Crystals that contain nitrogen: volume per atom and density

Using PBE+D3(BJ) in VASP 6.6.1, we obtain the volume per atom and density of 10 crystals that contain nitrogen. The table below lists the results. Unlike the other values, the mean atomic mass follows from the formula and requires no calculation.

| crystal | volume per atom (Å³) | density (g/cm³) | mean atomic mass (u) |
|---|---|---|---|
| Ta2N (P-31m) | 13.2 | 15.78 | 125.30 |
| Mn3AgN (Pm-3m) | 12.3 | 7.71 | 57.34 |
| Cu3N (ReO3 type) | 13.6 | 6.25 | 51.16 |
| Si3N4 (Fd-3m) | 8.3 | 4.03 | 20.04 |
| PN (Pmmm) | 11.2 | 3.34 | 22.49 |
| AlN (wurtzite) | 10.4 | 3.27 | 20.49 |
| C3N (Cm) | 7.9 | 2.63 | 12.51 |
| H4BrN (P-43m) | 10.5 | 2.58 | 16.32 |
| Si16N (P1) | 18.8 | 2.40 | 27.26 |
| H7C2SN (Cc) | 9.4 | 1.24 | 7.01 |

The mean atomic mass and the volume per atom largely go together: a higher mean atomic mass usually comes with a larger volume per atom. Compared with Si16N, Ta2N has a higher mean atomic mass, 125.30 u against 27.26 u, but a volume per atom that is smaller, 13.2 Å³ against 18.8 Å³. The volume per atom ranges from 7.9 Å³ for C3N to 18.8 Å³ for Si16N.